# Computed Debye temperature, longitudinal speed of sound, formation energy and volume per atom across crystals of four elements

We report the Debye temperature, longitudinal speed of sound, formation energy and volume per atom of 21 crystals of four elements, calculated at the PET-OMat-S level with UPET 0.3.1.

```
crystal      structure  elastic Debye temperature (K)  longitudinal speed of sound (km/s)  formation energy (eV/atom)  volume per atom (Å³)
ZrCr2MoN4         P3m1                            702                               7.738                      -0.683                 9.952
Ta2Nb3V2C7         R3m                            661                               7.585                      -0.516                10.709
B5SbAs3P           R3m                            632                               7.373                       0.060                14.402
HfTaNbC3          I4mm                            571                               6.659                      -0.740                11.686
CaBe2AsP          C2/m                            504                               6.597                      -0.681                16.969
Al6NiCu2Ru3       Cmmm                            512                               6.416                      -0.578                13.233
ZrNbSiC            R3m                            337                               5.821                      -0.578                15.298
YRh2ReSi2         Cmmm                            420                               5.814                      -0.727                16.452
CoRuWMo           Pmmm                            388                               5.543                       0.049                13.999
SrLiAl3P4        P-43m                            267                               5.538                      -0.579                22.797
AlGa2As2P        I-4m2                            364                               5.354                      -0.403                22.703
Ti2Ta2Si3Ge       Pmm2                            355                               5.213                      -0.361                15.861
Al4CdAs4Se         R3m                            329                               5.135                      -0.497                24.584
TiTaAlRu          P4mm                            350                               5.104                      -0.332                16.005
DyLuIr6B4       P6/mmm                            381                               5.082                      -0.687                13.452
SrLaNi2S6        Fm-3m                            201                               4.603                      -0.911                19.003
HfGeSn2N4           Cm                            328                               4.465                      -0.362                15.873
Si2Ge2PbC           Cm                            289                               4.439                       0.454                20.599
CuAg3Pd2Sn2       Amm2                            202                               3.663                      -0.155                17.477
BeCd2Te2Se       I-4m2                            207                               3.624                      -0.447                29.319
BaZrPI             R3m                            210                               3.563                      -1.081                29.641
```

A higher longitudinal speed of sound mostly goes with a higher Debye temperature, though not in every case. An exception is SrLiAl3P4, whose longitudinal speed of sound of 5.538 km/s exceeds that of DyLuIr6B4 (5.082 km/s), yet whose Debye temperature (267 K) is lower than that of DyLuIr6B4 (381 K). The 3 crystals that contain niobium have a mean Debye temperature of 523 K, the others 369 K. Among all entries, ZrCr2MoN4 has the highest Debye temperature at 702 K, while SrLaNi2S6 has the lowest at 201 K.